These 11 crystals of space group P2/m are listed with their mean nearest-neighbour distance and formation energy, which we calculated with PBEsol in VASP 6.6.1.

\begin{tabular}{lrr}
\hline
crystal & mean nearest-neighbour distance (Å) & formation energy (eV/atom) \\
\hline
Y4S3O3 & 2.393 & -2.6757 \\
CoCu5 & 2.473 & 0.0805 \\
LaLuF6 & 2.263 & -4.1015 \\
HfTiMo2 & 2.684 & 0.0003 \\
Ru3WO8 & 1.933 & -1.3834 \\
IrMo3O8 & 1.974 & -1.6336 \\
ReW6Mo & 2.710 & 0.0299 \\
Sc2InBN4 & 1.758 & -0.9168 \\
NiSbTe4 & 2.680 & -0.1119 \\
Y2Fe3Ru3Si4 & 2.456 & -0.6526 \\
HfCrMo2 & 2.648 & 0.1227 \\
\hline
\end{tabular}

Sort by formation energy and the mean nearest-neighbour distance mostly climbs along, though a few crystals step out of line. The trend fails for Sc2InBN4 and Y4S3O3. Sc2InBN4 leads in formation energy, -0.9168 eV/atom to -2.6757 eV/atom, and yet its mean nearest-neighbour distance of 1.758 Å is smaller than the 2.393 Å of Y4S3O3. The largest mean nearest-neighbour distance belongs to ReW6Mo, at 2.710 Å, and the smallest mean nearest-neighbour distance to Sc2InBN4, at 1.758 Å.